Below you will find formation energy, mean nearest-neighbour distance and density of 8 crystals of space group Cmcm. The numbers come from LDA calculations run in VASP 6.6.1. Unlike the other columns, mean atomic mass follows from the chemical formula alone.

```json
[
  {"crystal": "PtWSi", "mean atomic mass (u)": 135.67, "formation energy (eV/atom)": -0.0235, "mean nearest-neighbour distance (Å)": 2.55, "density (g/cm³)": 15.56},
  {"crystal": "HfSi2", "mean atomic mass (u)": 78.22, "formation energy (eV/atom)": -0.6687, "mean nearest-neighbour distance (Å)": 2.54, "density (g/cm³)": 8.31},
  {"crystal": "K2NiAs2", "mean atomic mass (u)": 57.35, "formation energy (eV/atom)": -0.4437, "mean nearest-neighbour distance (Å)": 2.67, "density (g/cm³)": 3.92},
  {"crystal": "LaSi6", "mean atomic mass (u)": 43.92, "formation energy (eV/atom)": -0.2004, "mean nearest-neighbour distance (Å)": 2.46, "density (g/cm³)": 4.04},
  {"crystal": "BaSi6", "mean atomic mass (u)": 43.69, "formation energy (eV/atom)": -0.1607, "mean nearest-neighbour distance (Å)": 2.50, "density (g/cm³)": 3.75},
  {"crystal": "CoNi2Si6", "mean atomic mass (u)": 38.31, "formation energy (eV/atom)": -0.5534, "mean nearest-neighbour distance (Å)": 2.29, "density (g/cm³)": 5.08},
  {"crystal": "SrSi6", "mean atomic mass (u)": 36.59, "formation energy (eV/atom)": -0.1565, "mean nearest-neighbour distance (Å)": 2.48, "density (g/cm³)": 3.27},
  {"crystal": "CaSi6", "mean atomic mass (u)": 29.80, "formation energy (eV/atom)": -0.1226, "mean nearest-neighbour distance (Å)": 2.45, "density (g/cm³)": 2.76}
]
```

K2NiAs2 comes out on top for mean nearest-neighbour distance with 2.67 Å, while CoNi2Si6 sits at the bottom with 2.29 Å. Sorting by mean nearest-neighbour distance mostly sorts by mean atomic mass as well: crystals with a larger mean nearest-neighbour distance generally show a higher mean atomic mass. K2NiAs2 and PtWSi are a case where it does not hold. K2NiAs2 has 2.67 Å for mean nearest-neighbour distance and PtWSi has 2.55 Å, yet the mean atomic mass of K2NiAs2 is lower, at 57.35 u against 135.67 u. In CaSi6 2.45 Å, SrSi6 2.48 Å, BaSi6 2.50 Å, where only one element changes down a group, the mean nearest-neighbour distance increases step by step. Although PtWSi and HfSi2 nearly match in mean nearest-neighbour distance, at 2.55 Å and 2.54 Å, they are well apart in mean atomic mass, at 135.67 u and 78.22 u.